# Crystals of four elements: bulk modulus, effective hole mass and shear modulus

The table lists the bulk modulus, effective hole mass and shear modulus of 7 crystals of four elements, calculated with PBEsol+D3(BJ) in SIESTA 5.4.2.

```
crystal             bulk modulus (GPa)  hole mass (mₑ)  shear modulus (GPa)
Ca8Bi4SO (Cmmm)                   50.9           0.186                   32
Zn2HgTe2Se (I-4m2)                53.0           0.093                   17
GaInAsP (Pmm2)                    72.0           0.088                   37
MgZnGe2As4 (I-4)                  69.3           0.084                   30
Cd3HgSe2S2 (Pmm2)                 62.5           0.164                   12
Mg2HgTe2Se (I-4m2)                43.8           0.260                   11
Mg4CdTeS4 (R3m)                   54.1           0.333                    6
```

There is a tendency for the shear modulus to be lower where the effective hole mass is larger. The trend does not hold everywhere. Compared with Zn2HgTe2Se, Ca8Bi4SO has a larger effective hole mass (0.186 mₑ against 0.093 mₑ), but its shear modulus is higher (32 GPa against 17 GPa). The 3 crystals that contain tellurium have a mean effective hole mass of 0.229 mₑ, compared with 0.131 mₑ for the others.